# Minimum direct gaps of crystals that contain oxygen

Calculations with rSCAN in VASP 6.6.1 supply the minimum direct gaps of 14 crystals that contain oxygen, which the following table sets side by side. Before these calculations, PBE relaxes the crystal structures. The mean atomic mass does not come from the calculations. It follows directly from the chemical formula.

```
crystal,mean atomic mass (u),minimum direct gap (eV)
KNaTaNbO6 (Pmmm),43,2.2
Mg4Zn3O7 (R3m),29,2.8
NaVO3 (C2/c),24,3.5
CaIn2Si2O8 (P-3c1),35,3.2
BaWO4 (I4_1/a),64,5.0
CdSO4 (Pmn2_1),35,3.8
TaNbO5 (I4mm),51,1.7
SnCO4 (Cc),32,2.3
GeO2 (I-4m2),35,3.9
LiO (P6_3/mmc),11,2.6
ScAlO3 (R3c),24,5.3
GeO2 (P6_3/mmc),35,3.3
HfO2 (Pca2_1),70,5.1
Sn2CO6 (C222),38,2.1
```

The largest minimum direct gap belongs to ScAlO3 (5.3 eV) and the smallest to TaNbO5 (1.7 eV). The mean atomic masses scatter without a clear trend when we order the crystals by minimum direct gap.